Band gaps of crystals that contain titanium

These 13 crystals that contain titanium are listed with their band gaps, which we calculated with HSEsol in VASP 6.6.1. Structure relaxation was done first, with PBE, and the values here build on those structures. The mean atomic mass is not a calculated result. It follows directly from the formula.

| crystal | structure | mean atomic mass (u) | band gap (eV) |
|---|---|---|---|
| TiNb2N3 | P-3m1 | 46 | 0.0 |
| TiTe | NiAs type | 88 | 0.0 |
| HfTiS4 | P2_12_12 | 59 | 1.2 |
| HfTiPb2O6 | P4mm | 74 | 3.0 |
| ZrTiPb2O6 | P4mm | 65 | 3.1 |
| HfTi3O8 | Pmmm | 38 | 3.2 |
| HfTi2Pb3O9 | P-3m1 | 69 | 3.3 |
| Sr3HfTi2O9 | P-3m1 | 45 | 3.6 |
| HfTi2GeO8 | Cm | 40 | 3.9 |
| BaTiO3 | R3m | 47 | 4.0 |
| CaTi2O5 | Pmmn | 27 | 4.7 |
| TiO2 | P3_221 | 27 | 4.9 |
| TiSiO4 | F-43m | 23 | 5.6 |

Band gap and mean atomic mass roughly move against each other: where the band gap is larger, the mean atomic mass is mostly lower. Compare HfTi2Pb3O9 and TiNb2N3. The band gap of HfTi2Pb3O9 is larger (3.3 eV against 0.0 eV), but its mean atomic mass is higher (69 u against 46 u). Split the table: the 10 crystals that contain oxygen average 3.9 eV in band gap, the remaining ones 0.4 eV. One limit of these calculations is that they do not show whether the crystals can be made. Some of them are purely on paper.